## Table of electron affinity, minimum direct gap and ionisation energy for films with (11-20) faces

Consider 19 films with (11-20) faces. For each of them, electron affinity, minimum direct gap and ionisation energy were calculated with PBEsol, using Quantum ESPRESSO 7.5, and the results are collected in the table. The crystal structures used here had previously been relaxed with PBE.

```
crystal,crystal structure,film,electron affinity (eV),minimum direct gap (eV),ionisation energy (eV)
Y2O3(11-20),P-3m1,7.3 Å,1.637,2.93,4.429
GaInAsP(11-20),P3m1,4.1 Å,3.726,1.88,5.576
SrSnSe2(11-20),R-3m,8.8 Å,2.613,1.53,4.143
BN(11-20),wurtzite,3.8 Å,4.144,2.66,6.260
BeTe(11-20),wurtzite,4.0 Å,3.107,2.86,5.951
Al2AsP(11-20),R3m,17.9 Å,4.511,1.40,5.448
ZnCdTe2(11-20),P3m1,9.0 Å,3.767,1.67,5.434
AlB2AsP2(11-20),P3m1,7.0 Å,4.702,0.79,5.414
CuAgCl2(11-20),P3m1,5.9 Å,4.113,1.54,5.637
Al3B3SbN5(11-20),–,"9 Å, Sb at the surface",3.734,1.23,4.780
B2PN(11-20),R3m,8.7 Å,4.688,0.92,4.873
SnPbTeSe(11-20),R3m,8.9 Å,3.894,0.88,4.715
Si3Sn(11-20),P3m1,"8.1 Å, H-capped",3.315,1.84,4.760
Al2Ga2InAs5(11-20),R3m,8.2 Å,4.053,1.22,5.132
Sr2SO(11-20),R-3m,4.0 Å,1.936,2.40,4.314
MgHgTeSe(11-20),R3m,13.5 Å,4.359,0.94,5.304
SrCaTeS(11-20),R3m,11.0 Å,2.655,1.59,4.242
GeTe(11-20),R3m,8.5 Å,4.159,0.80,4.751
Mg2PCl(11-20),P3m1,7.9 Å,3.554,1.47,5.026
```

Of all entries, Y2O3(11-20) shows the largest minimum direct gap (2.93 eV), while AlB2AsP2(11-20) shows the smallest (0.79 eV). Next, set minimum direct gap against electron affinity. On the whole, the crystals with a larger minimum direct gap are those with a smaller electron affinity. Compare BN(11-20) with SrSnSe2(11-20). With 2.66 eV against 1.53 eV, BN(11-20) has the larger minimum direct gap, and still its electron affinity is larger: 4.144 eV against 2.613 eV. Both SrSnSe2(11-20) and CuAgCl2(11-20) have close values of minimum direct gap (1.53 eV and 1.54 eV), yet SrSnSe2(11-20) has an electron affinity of 2.613 eV and CuAgCl2(11-20) one of 4.113 eV.